We run SevenNet-0 calculations in SevenNet 0.13.0 on 13 point defects in crystals that contain lead and collect their change in volume per atom and distance to the site's neighbours in the table below.

| crystal | crystal structure | defect | change in volume (%) | mean distance to neighbours (Å) |
|---|---|---|---|---|
| SnPb4Se5 | R-3m | I-doped, cell of 40 atoms | 1.622 | 3.318 |
| EuPb3Te4 | Pm-3m | 6.25% Sb | −0.276 | 3.253 |
| SnPb4Te2Se3 | Cm | Bi-doped, cell of 30 atoms | 0.097 | 3.247 |
| Sn4PbTe5 | I4/mmm | 12.5% Sb | −0.132 | 3.187 |
| PbS2 | Ibam | 12.5% In, +1% biaxial strain in the (100) plane | −0.769 | 3.032 |
| Nb3Pb | Pm-3n | 12.5% In | −0.326 | 3.003 |
| CdPbTeS | R3m | 25% As | 1.319 | 2.952 |
| MgPbSeS | Cm | 25% Cl, −1.6% biaxial strain in the (11-20) plane | 0.797 | 2.940 |
| TiSnPb2O6 | I4mm | 16.7% F | 6.616 | 2.235 |
| BaZr2PbO6 | Pmm2 | 8.33% F | 0.703 | 2.229 |
| SiPbO3 | cubic perovskite | F-doped, cell of 40 atoms | 1.558 | 2.141 |
| SrHfTiPbO6 | I-4 | V-doped, cell of 40 atoms | −0.245 | 1.979 |
| SrTi2PbO6 | Pmm2 | 8.33% N | 0.045 | 1.917 |

We find no clear link between distance to the site's neighbours and change in volume per atom across this table. If we split the table, the 5 crystals that contain oxygen average 2.100 Å in distance to the site's neighbours, while the rest average 3.116 Å. With 2.235 Å for TiSnPb2O6 with 16.7% F and 2.229 Å for BaZr2PbO6 with 8.33% F, the distance to the site's neighbours barely differs, yet we get 6.616 % and 0.703 % for the change in volume per atom.